### Calculated net spin moment per atom and mean nearest-neighbour distance for crystals that contain manganese

The net spin moment per atom and mean nearest-neighbour distance of 19 crystals that contain manganese are tabulated below. I obtained them from calculations with PBE, carried out in GPAW.

\begin{tabular}{lrrr}
\hline
crystal & structure & net moment per atom (μB) & mean nearest-neighbour distance (Å) \\
\hline
MnAgAs & P4/nmm & 0.000 & 2.55 \\
MnCdO3 & I4/mcm & 0.000 & 1.99 \\
Mn2TeS & P-6m2 & 0.000 & 2.64 \\
Mn3CrO6 & R3 & 0.300 & 1.95 \\
MnCu5 & P2/m & 0.602 & 2.58 \\
MnGaGe & P4/nmm & 0.620 & 2.53 \\
V2Mn2O7 & C2/m & 0.909 & 1.81 \\
MnNi6O8 & Fm-3m & 0.920 & 2.02 \\
NaLiMn2S4 & Pmm2 & 0.990 & 2.46 \\
MnGe & P2\_13 & 0.995 & 2.42 \\
Rb2MnS2 & Ibam & 1.000 & 2.82 \\
Rb2MnSe2 & Ibam & 1.000 & 2.95 \\
Sc3Mn3Sn2 & P-6m2 & 1.022 & 2.93 \\
MnAg2Si & Heusler & 1.034 & 2.77 \\
MnFeSe2 & P-3m1 & 1.245 & 2.52 \\
MnCdTe2 & P3m1 & 1.250 & 2.77 \\
Mn2CoAgSb2 & R3m & 1.340 & 2.54 \\
Mn2FeCo & P4/mmm & 1.758 & 2.45 \\
MnFeCo2 & P4/mmm & 2.235 & 2.47 \\
\hline
\end{tabular}

Comparing mean nearest-neighbour distance with net spin moment per atom across these crystals gives no recognisable trend. A close match in net spin moment per atom does not mean a close match in mean nearest-neighbour distance. MnGe (0.995 μB) and Rb2MnSe2 (1.000 μB) show this, with mean nearest-neighbour distances of 2.42 Å and 2.95 Å. Crystals that contain cobalt (3 of them) average 1.778 μB in net spin moment per atom, while the remaining ones average 0.743 μB.